# Extinction coefficient at 589 nm and onset of strong absorption of crystals that contain arsenic

Below are 6 crystals that contain arsenic. Their extinction coefficient at 589 nm and onset of strong absorption were calculated using r2SCAN (shifted to the G0W0@r2SCAN gap) as implemented in VASP.

```
crystal	structure	extinction coefficient at 589 nm	onset of absorption above 10 per μm (eV)
MgAs4	P2_1/c	0.464	2.11
MgAs3P	Pc	0.370	2.20
MgAs2P2	P2_1/c	0.249	2.34
AlGa4In3As8	Pm	0.226	2.55
Mg2AsP7	P1	0.118	2.78
MgSiAs2	I-42d	0.001	2.95
```

Put in rising order of extinction coefficient at 589 nm, the crystals are in falling order of onset of strong absorption. Of these crystals, MgSiAs2 has the highest onset of strong absorption, at 2.95 eV, whilst MgAs4 has the lowest onset of strong absorption, at 2.11 eV.